I ran PBEsol calculations in VASP for 12 crystals that contain carbon and collected their formation energy and mean nearest-neighbour distance in the table below. The column with the mean atomic mass comes from the formula alone.

| crystal | formation energy (eV/atom) | mean atomic mass (u) | mean nearest-neighbour distance (Å) |
|---|---|---|---|
| LiCuB2C2 (P-3m1) | -0.06 | 19 | 1.844 |
| MnFeC2O6 (R-3) | -1.35 | 23 | 1.464 |
| LiAgB2C2 (Imm2) | 0.04 | 27 | 1.893 |
| AlCu2BC2 (P-6m2) | 0.80 | 31 | 1.999 |
| NbSi6Ge2C5 (R3m) | 0.12 | 33 | 2.044 |
| ZrTi6C2N5 (Cm) | -1.66 | 34 | 2.093 |
| HfTi2C3 (Immm) | -0.91 | 52 | 2.174 |
| TaNb3V2C6 (C2/m) | -0.57 | 53 | 2.137 |
| Y2Fe17C3 (R-3m) | -0.10 | 53 | 2.029 |
| WBC (P-6m2) | 0.58 | 69 | 1.924 |
| Hf4Ta2NbC7 (C2/m) | -0.91 | 89 | 2.247 |
| Hf6GeSnC6 (R3m) | -0.07 | 95 | 2.171 |

- The data show a positive link between mean nearest-neighbour distance and mean atomic mass, although some crystals may not follow it.
- An example against the trend: ZrTi6C2N5 has a larger mean nearest-neighbour distance than WBC, 2.093 Å compared with 1.924 Å, and still a lower mean atomic mass, 34 u compared with 69 u.
- Hf4Ta2NbC7 has the largest mean nearest-neighbour distance in the table, at 2.247 Å, and MnFeC2O6 the smallest mean nearest-neighbour distance, at 1.464 Å.